For 12 crystals that contain iridium, this entry gives densities of states near the Fermi level as obtained from PBEsol calculations in VASP 6.6.1. All structures were first relaxed with PBE. Unlike the other columns, the mean atomic mass requires no calculation beyond the formula.

```
crystal             DOS within 0.2 eV of the Fermi level (states/eV per atom)  mean atomic mass (u)
Ta2Pt3Ir3B2 (P4mm)                                                      0.365                   155
Zr2Pt3Ir3B2 (P4mm)                                                      0.411                   137
PtIr3Si2Ge2 (Amm2)                                                      0.508                   122
Pt3IrSi4 (Pm)                                                           0.245                   111
NiIrRu2Ge2 (P-4m2)                                                      1.285                   100
IrO2 (rutile)                                                           0.496                    75
ScIrSi3 (I4mm)                                                          0.322                    64
CaIrSi3 (I4mm)                                                          0.381                    63
Al4NiCu2Ir (Pmmm)                                                       0.336                    61
TiIrO3 (R-3)                                                            0.603                    58
Rb2IrF6 (P-3m1)                                                         0.808                    53
MnIrB4 (Pmm2)                                                           0.318                    48
```

Sorting the table by density of states near the Fermi level does not bring the mean atomic masses into any clear order. The density of states near the Fermi level ranges from 0.245 states/eV per atom for Pt3IrSi4 to 1.285 states/eV per atom for NiIrRu2Ge2.